For this part of the report, 11 films that contain magnesium were calculated with PBE in VASP 6.6.1, and their ionisation energy, electron affinity, surface energy and mean nearest-neighbour distance are given in the table.

| crystal | crystal structure | film | ionisation energy (eV) | electron affinity (eV) | surface energy (J/m²) | mean nearest-neighbour distance (Å) |
|---|---|---|---|---|---|---|
| MgRuN2(11-20) | R3m | 9.8 Å | 3.8 | 3.70 | 0.457 | 1.908 |
| MgZnO2(11-20) | P-6m2 | 3.5 Å | 4.9 | 3.37 | 0.989 | 1.947 |
| MgSe(110) | rock salt | 3.9 Å | 5.3 | 3.56 | 0.466 | 2.518 |
| MgSiO3(001) | C2/m | 16.7 Å | 6.0 | 3.37 | 1.452 | 1.707 |
| Mg2Zn3O5(100) | C2/m | 6.8 Å | 5.2 | 3.89 | 0.795 | 2.039 |
| MgSnO2(100) | P4/nmm | 7.8 Å | 4.4 | 4.40 | 0.869 | 2.027 |
| MgCdS2(11-20) | P3m1 | 6.2 Å | 6.2 | 3.64 | 0.445 | 2.437 |
| Mg2PBr(11-20) | R3m | 16.9 Å | 5.0 | 4.19 | 0.344 | 2.487 |
| MgPbSeS(11-20) | R3m | 6.1 Å | 4.6 | 3.75 | 0.522 | 2.588 |
| Mg4PBr5(10-10) | P-62m | 13.6 Å | 5.6 | 3.42 | 0.077 | 2.555 |
| MgTe(11-20) | wurtzite | 13.8 Å | 5.9 | 3.30 | 0.284 | 2.776 |

Crystals with a larger mean nearest-neighbour distance tended to have a lower surface energy. An exception to this was Mg2Zn3O5(100): its mean nearest-neighbour distance (2.039 Å) was larger than that of MgRuN2(11-20) (1.908 Å), but its surface energy (0.795 J/m²) was higher than that of MgRuN2(11-20) (0.457 J/m²). MgSiO3(001) came out with the highest surface energy, 1.452 J/m², and Mg4PBr5(10-10) with the lowest surface energy, 0.077 J/m². Splitting the table into the 4 crystals that contain oxygen and the rest gave a mean surface energy of 1.026 J/m² for the first group and 0.371 J/m² for the second.